For 7 crystals that contain chlorine, the minimum direct gaps were calculated with evGW0@r2SCAN using VASP, and the table gives the results. The geometries used here were relaxed with PBEsol in an earlier step. Unlike the other columns, the mean atomic mass follows directly from the formula.

| crystal | structure | minimum direct gap (eV) | mean atomic mass (u) |
|---|---|---|---|
| Na2BH4ClO4 | P4/nmm | 8.448 | 13.4 |
| Na2AlH4ClO4 | P4/nmm | 8.277 | 14.7 |
| Na2GaH4ClO4 | P4/nmm | 7.771 | 18.3 |
| Na2ScH4ClO4 | P4/nmm | 7.596 | 16.2 |
| Cs2PtCl6 | Fm-3m | 5.038 | 74.8 |
| Cs2AgBiCl6 | Fm-3m | 4.588 | 79.5 |
| Cs2InAgCl6 | Fm-3m | 2.970 | 70.1 |

Crystals with a higher mean atomic mass mostly have a smaller minimum direct gap. The tendency fails for Na2GaH4ClO4 and Na2ScH4ClO4. Although Na2GaH4ClO4 has the higher mean atomic mass, 18.3 u against 16.2 u, its minimum direct gap of 7.771 eV is larger than the 7.596 eV of Na2ScH4ClO4. The 4 crystals that contain oxygen have a mean minimum direct gap of 8.023 eV, the others one of 4.199 eV.